# Crystals of space group Fm-3m, calculated density and Poisson's ratio

This page collects calculated density and Poisson's ratio for 8 crystals of space group Fm-3m. The calculations used PET-OMAD-S in UPET.

<table>
<tr><th>crystal</th><th>density (g/cm³)</th><th>Poisson's ratio</th></tr>
<tr><td>Na3Sb</td><td>3.1</td><td>0.28</td></tr>
<tr><td>K2MgZnF6</td><td>3.6</td><td>0.27</td></tr>
<tr><td>Ba3Sr</td><td>3.7</td><td>0.25</td></tr>
<tr><td>Rb2TaNbO6</td><td>6.9</td><td>0.24</td></tr>
<tr><td>K2TaSbO6</td><td>6.3</td><td>0.23</td></tr>
<tr><td>Sr6TiO8</td><td>4.7</td><td>0.23</td></tr>
<tr><td>CsRb3</td><td>1.8</td><td>0.36</td></tr>
<tr><td>LaMg3</td><td>3.4</td><td>0.29</td></tr>
</table>

The mean Poisson's ratio is 0.23 for the 3 crystals that contain oxygen. It is 0.29 for all other entries. Crystals with a higher Poisson's ratio mostly have a lower density. Rb2TaNbO6 and Sr6TiO8 go against this tendency. Rb2TaNbO6 has the higher Poisson's ratio (0.24 against 0.23), but its density is higher (6.9 g/cm³ against 4.7 g/cm³).